We calculated the surface energy and mean nearest-neighbour distance of 16 films that contain barium with PBEsol, using GPAW, and collect the values below.

```
crystal,crystal structure,film,surface energy (J/m²),mean nearest-neighbour distance (Å)
BaB6(110),Pm-3m,12.0 Å,2.81,1.9000
BaSrSi4(100),I-4m2,9.0 Å,0.84,2.6172
BaLiBi(11-20),P-6m2,12.1 Å,0.66,2.9808
Ba2Mg(101),I4/mcm,5.6 Å,0.37,3.4979
BaSi2(11-20),P-3m1,8.1 Å,0.59,2.7329
Ba2CaMoO6(110),Fm-3m,11.8 Å,0.90,2.1112
BaZnAsF(100),P4/nmm,8.4 Å,0.61,2.5029
BaHfTe3(100),Pnma,16.1 Å,0.43,2.9012
BaSi(001),Cmcm,8.2 Å,0.66,2.8588
BaCaSi4(110),C222_1,6.5 Å,0.76,2.6038
BaSe(001),rock salt,16.4 Å,0.33,3.2386
BaSrAlGa3(11-20),P3m1,6.6 Å,0.92,2.8270
BaAu2(11-20),P6/mmm,9.6 Å,0.73,2.9576
BaI2(001),Pnma,5.3 Å,0.09,3.4247
BaAl4(100),I4/mmm,11.3 Å,0.89,2.8323
BaTl2(10-10),P6_3/mmc,4.5 Å,0.71,3.1768
```

At the top of the surface energy range stands BaB6(110) with 2.81 J/m². At the bottom stands BaI2(001) with 0.09 J/m². In most pairs of crystals, the one with the higher surface energy has the smaller mean nearest-neighbour distance. Compare BaAu2(11-20) and BaSi2(11-20): the surface energy is 0.73 J/m² for BaAu2(11-20) and 0.59 J/m² for BaSi2(11-20), while the mean nearest-neighbour distance is 2.9576 Å and 2.7329 Å. Against the tendency, the mean nearest-neighbour distance of BaAu2(11-20) is larger. For Ba2CaMoO6(110) the surface energy is 0.90 J/m² and the mean nearest-neighbour distance 2.1112 Å. For BaAl4(100) the values are 0.89 J/m² and 2.8323 Å, close in the first and clearly different in the second.